For this comparison I took 15 crystals of three elements and calculated their density and mean nearest-neighbour distance with MACE-MPA-0, using MACE 0.3.16. The mean atomic mass is not a result of the calculations. I read it off the formula.

| crystal | structure | density (g/cm³) | mean nearest-neighbour distance (Å) | mean atomic mass (u) |
|---|---|---|---|---|
| Li4ClF3 | Pm-3m | 2.2 | 2.2365 | 15 |
| CrFeO3 | R-3 | 4.9 | 1.9987 | 31 |
| CsS2O6 | R-3m | 4.6 | 1.8514 | 33 |
| K3InF6 | Fm-3m | 2.9 | 2.3761 | 35 |
| YGa3N4 | R-3m | 6.7 | 2.1928 | 44 |
| LaTiO3 | I4/mcm | 6.3 | 2.1150 | 47 |
| RuWO5 | P4/mmm | 4.9 | 1.8731 | 52 |
| Na3Ag3P2 | Pmmm | 3.6 | 2.6446 | 57 |
| Hf3TiO8 | Immm | 8.1 | 2.0295 | 59 |
| La3TaO7 | Cmmm | 6.9 | 2.1732 | 65 |
| NaZnSb | P4/nmm | 4.6 | 2.9510 | 70 |
| TiGa2Ag | P3m1 | 7.1 | 2.8079 | 74 |
| Hf2NbN3 | I4/mmm | 11.8 | 2.2256 | 82 |
| ZnCdSe2 | Cm | 5.2 | 2.5445 | 84 |
| Ta4Si3C | Pm-3m | 11.5 | 2.4573 | 103 |

I see a general tendency for the mean atomic mass to be higher when the density is higher. It is a tendency, not a law. The rule does not hold for YGa3N4 compared with NaZnSb. Its density is higher (6.7 g/cm³ versus 4.6 g/cm³), but its mean atomic mass is lower (44 u versus 70 u).

The lower density of NaZnSb compared with YGa3N4 comes down to volume alone. Its atoms are heavier, but they also take up more room, 25.328 Å³ per atom against 10.927 Å³. Dividing mean atomic mass by volume per atom gives the density, and the larger volume tips the balance. A further case is Hf3TiO8 compared with ZnCdSe2. Here Hf3TiO8 has the higher density (8.1 g/cm³, against 5.2 g/cm³ for ZnCdSe2), and still its mean atomic mass of 59 u is lower than the 84 u I obtained for ZnCdSe2. I find the comparison between ZnCdSe2 and Hf3TiO8 instructive. ZnCdSe2 has the heavier atoms, but each takes up 26.855 Å³, against 12.213 Å³ in Hf3TiO8. Since density is the mean atomic mass divided by the volume per atom, that larger volume is what makes ZnCdSe2 the less dense crystal. The densities range from 2.2 g/cm³ for Li4ClF3 up to 11.8 g/cm³ for Hf2NbN3.